**Table of densities of states near the Fermi level for crystals of space group R-3m**

This table holds calculated densities of states near the Fermi level for 17 crystals of space group R-3m. The method is LDA (VWN), the program FLEUR MaX-R8.1. The crystal structures come from an earlier relaxation with r2SCAN. The mean atomic mass follows directly from each formula.

| crystal | mean atomic mass (u) | DOS within 0.2 eV of the Fermi level (states/eV per atom) |
|---|---|---|
| Ag3Au3Sn2 | 144 | 0.250 |
| NbW | 138 | 1.191 |
| MgSn2Bi2 | 136 | 0.348 |
| Co3Au3Sn2 | 126 | 1.042 |
| Hf2Al3Ir | 105 | 0.653 |
| MgSn2Sb2 | 101 | 0.283 |
| Cu4Pt | 90 | 0.338 |
| Cd2SeS | 84 | 0.158 |
| MgSn2As2 | 82 | 0.266 |
| Hf3Nb2N5 | 79 | 0.347 |
| WMoN2 | 77 | 0.750 |
| Ga2TeS | 75 | 0.440 |
| SiSn | 73 | 0.226 |
| MgSn2P2 | 65 | 0.273 |
| Al3Rh | 46 | 0.452 |
| Al3Ru | 46 | 0.468 |
| CoNiSi4 | 38 | 0.183 |

The density of states near the Fermi level is highest for NbW and lowest for Cd2SeS, at 1.191 states/eV per atom and 0.158 states/eV per atom. Sorting by mean atomic mass leaves the density of states near the Fermi level without any clear pattern. In the series MgSn2P2 0.273 states/eV per atom, MgSn2As2 0.266 states/eV per atom, MgSn2Sb2 0.283 states/eV per atom, MgSn2Bi2 0.348 states/eV per atom, one element moves down its group, but the density of states near the Fermi level does not change in one direction throughout. NbW and MgSn2Bi2 have nearly the same mean atomic mass, 138 u and 136 u, but clearly different densities of states near the Fermi level, 1.191 states/eV per atom and 0.348 states/eV per atom.